## Crystals of space group I-42d: Debye temperature, volume per atom and Poisson's ratio

For 6 crystals of space group I-42d, I ran BEEF-vdW calculations in VASP 6.6.1 and collected the Debye temperature, volume per atom and Poisson's ratio in the table below.

| crystal | elastic Debye temperature (K) | volume per atom (Å³) | Poisson's ratio |
|---|---|---|---|
| SnO2 | 144 | 22.7 | 0.34 |
| AlCuTe2 | 233 | 28.7 | 0.29 |
| TlAgS2 | 160 | 27.3 | 0.37 |
| SiO2 | 496 | 15.1 | 0.10 |
| InAgS2 | 198 | 25.9 | 0.36 |
| AlAgTe2 | 182 | 32.2 | 0.33 |

SiO2 sits at the low end with a volume per atom of 15.1 Å³, and AlAgTe2 at the high end with 32.2 Å³. I could not find a consistent link between the Debye temperature and the volume per atom in these data.